## Data on crystals of space group Pmmn: band gap, effective electron mass and effective hole mass

This table collects calculated band gap, effective electron mass and effective hole mass for 7 crystals of space group Pmmn, obtained with PBEsol as implemented in GPAW 26.7.0.

| crystal | band gap (eV) | electron mass (mₑ) | hole mass (mₑ) |
|---|---|---|---|
| SiGe2SnO8 | 1.681 | 0.250 | 1.3 |
| Mg2Zn2OF6 | 3.687 | 0.445 | 2.7 |
| Mg2Hg2OF6 | 2.000 | 0.559 | 3.2 |
| CsRbO2 | 1.816 | 0.613 | 2.2 |
| Cs3AgGe4 | 0.898 | 0.764 | 0.4 |
| Cs3CuGe4 | 0.894 | 0.771 | 0.4 |
| TiSiGe2O8 | 1.639 | 0.936 | 1.5 |

At 0.936 mₑ, the effective electron mass of TiSiGe2O8 is the largest in the table, while SiGe2SnO8 has the smallest, 0.250 mₑ. Where the effective electron mass is larger, the band gap is in most cases smaller. This does not hold for Mg2Hg2OF6 and SiGe2SnO8. The effective electron mass of Mg2Hg2OF6 is larger (0.559 mₑ against 0.250 mₑ), while its band gap is larger (2.000 eV against 1.681 eV).